For 11 crystals of space group Cmmm, the volume per atom, maximum atomic spin moment and formation energy were computed at the PBE level in VASP 6.6.1 and are listed here.

| crystal | volume per atom (Å³) | max. spin moment of an atom (μB) | formation energy (eV/atom) |
|---|---|---|---|
| Lu4Ni13B4 | 13.0 | 0.00 | -0.40 |
| Fe7Co | 11.4 | 2.50 | 0.00 |
| Y4ZrNi25 | 13.4 | 0.41 | -0.32 |
| La5Cd11Ni6 | 21.9 | 0.00 | -0.31 |
| NiAgF4 | 13.4 | 1.14 | -1.44 |
| TiNbV2O8 | 10.8 | 1.35 | -2.61 |
| Lu4Co2Ni11B4 | 13.0 | 0.68 | -0.36 |
| MnZnF4 | 12.9 | 4.58 | -2.33 |
| Y11In9Co4 | 23.7 | 0.02 | -0.46 |
| LuNiGe3 | 17.8 | 0.00 | -0.51 |
| Lu5Cr2B2C5 | 13.6 | 0.00 | -0.23 |

On the whole, the maximum atomic spin moment tended to be smaller where the volume per atom was larger. The trend did not hold for Y11In9Co4 and Lu4Ni13B4: Y11In9Co4 had the larger volume per atom (23.7 Å³, against 13.0 Å³ for Lu4Ni13B4), but its maximum atomic spin moment, 0.02 μB, was larger than that of Lu4Ni13B4, 0.00 μB.